### Crystals of four elements: minimum direct gaps

This page collects the calculated minimum direct gaps of 7 crystals of four elements, obtained with RPBE in VASP. Before these calculations, the crystal structures had been relaxed with PBE. The mean atomic mass column is derived from the formula, not computed.

\begin{tabular}{lrrr}
\hline
crystal & structure & mean atomic mass (u) & minimum direct gap (eV) \\
\hline
Cd4SiGeO8 & I-4 & 48.5 & 1.533 \\
BaCaTi2O6 & P4/mmm & 36.9 & 2.048 \\
MoSiH2O6 & R-3 & 22.2 & 1.618 \\
MgZnSeS & P3m1 & 50.2 & 2.057 \\
Ba2TaAlO6 & Fm-3m & 57.9 & 3.584 \\
KAgIBr & R3m & 88.4 & 2.418 \\
CaZr2PbO6 & P4/mmm & 52.6 & 2.957 \\
\hline
\end{tabular}

- The minimum direct gap ranges from 1.533 eV for Cd4SiGeO8 to 3.584 eV for Ba2TaAlO6.
- On the whole, the minimum direct gap is larger where the mean atomic mass is higher.
- One exception is Cd4SiGeO8 compared with BaCaTi2O6: a higher mean atomic mass (48.5 u against 36.9 u), but a smaller minimum direct gap (1.533 eV against 2.048 eV).